For 12 crystals that contain nickel, the maximum atomic spin moment and degree of spin polarisation near the Fermi level were calculated with revPBE using VASP, and the results are collected in the following table. The crystal structures were not relaxed with the method used for the properties but, in a preceding step, with PBE.

| crystal | max. spin moment of an atom (μB) | degree of spin polarisation (%) |
|---|---|---|
| Ni2Pd (P-3m1) | 0.75 | 77 |
| FeNi (C2/m) | 2.63 | 66 |
| FeNi3 (Cu3Au type) | 2.92 | 61 |
| NiPt (P4/mmm) | 0.77 | 59 |
| Fe2CoNiB2 (Fmm2) | 1.97 | 38 |
| Fe2NiPtB2 (Fmm2) | 2.21 | 32 |
| Fe2NiPdB2 (Fmm2) | 2.17 | 31 |
| Fe2NiRuB2 (Fmm2) | 2.12 | 29 |
| CoNiB (Fmmm) | 0.76 | 27 |
| Al4CoNi2Pt (I4/mmm) | 0.88 | 20 |
| MnFe2NiB2 (Fmm2) | 2.33 | 8 |
| Ba2MnNiO6 (P4/mmm) | 2.45 | 2 |

The two ends of the range in degree of spin polarisation near the Fermi level are marked by Ni2Pd, with 77 %, and by Ba2MnNiO6, with 2 %. No clear relation between the maximum atomic spin moment and the degree of spin polarisation near the Fermi level is apparent in this table. Ni2Pd and CoNiB have almost the same maximum atomic spin moment, 0.75 μB and 0.76 μB, yet their values of the degree of spin polarisation near the Fermi level differ clearly, at 77 % and 27 %.

It should be kept in mind that such calculations say nothing about whether each of these crystals can be made. Some are known only on paper.